**Density of states near the Fermi level and defect formation energy of carbon vacancies**

Below are 11 carbon vacancies. The density of states near the Fermi level and defect formation energy shown for them are PBEsol results from Quantum ESPRESSO.

| crystal | crystal structure | defect | DOS within 0.4 eV of the Fermi level (states/eV per atom) | defect formation energy (eV) |
|---|---|---|---|---|
| HfTa4C5 | C2/m | C vacancy (next to 6 Ta), cell of 29 atoms | 0.3 | 0.6 |
| TiTaC2 | R-3m | C vacancy (next to 6 Ta), cell of 31 atoms | 0.3 | 0.6 |
| HfTaNbC3 | Imm2 | C vacancy (site 3 of 3), cell of 29 atoms | 0.3 | 0.7 |
| Ti2CN | P4/mmm | C vacancy, cell of 31 atoms | 0.3 | 0.8 |
| Zr3MoC4 | R-3m | C vacancy (next to 6 Zr), cell of 31 atoms | 0.3 | 1.1 |
| Nb3CN2 | P-6m2 | C vacancy, cell of 23 atoms | 0.3 | 2.0 |
| Nb2InC | P6_3/mmc | C vacancy, cell of 31 atoms | 0.5 | 2.7 |
| Zr2CO | R-3m | C vacancy, cell of 27 atoms | 0.4 | 2.9 |
| ZrHfCO | R3m | C vacancy, cell of 27 atoms | 0.4 | 3.0 |
| Nb2C | Pnma | C vacancy, cell of 23 atoms | 0.6 | 3.0 |
| Zr2SeC | R-3m | C vacancy, cell of 27 atoms | 0.5 | 3.2 |

Group the crystals. The 3 that contain tantalum have a mean defect formation energy of 0.6 eV. The remaining ones have a mean of 2.3 eV. Now compare the defect formation energy with the density of states near the Fermi level. Crystals whose defect formation energy is higher mostly have a higher density of states near the Fermi level too. This is a tendency, not a strict rule. Not every pair follows this. For the C vacancy in ZrHfCO, the defect formation energy is 3.0 eV, above the 2.7 eV of the C vacancy in Nb2InC. But the density of states near the Fermi level of the C vacancy in ZrHfCO is 0.4 states/eV per atom, which is lower than the 0.5 states/eV per atom of the C vacancy in Nb2InC.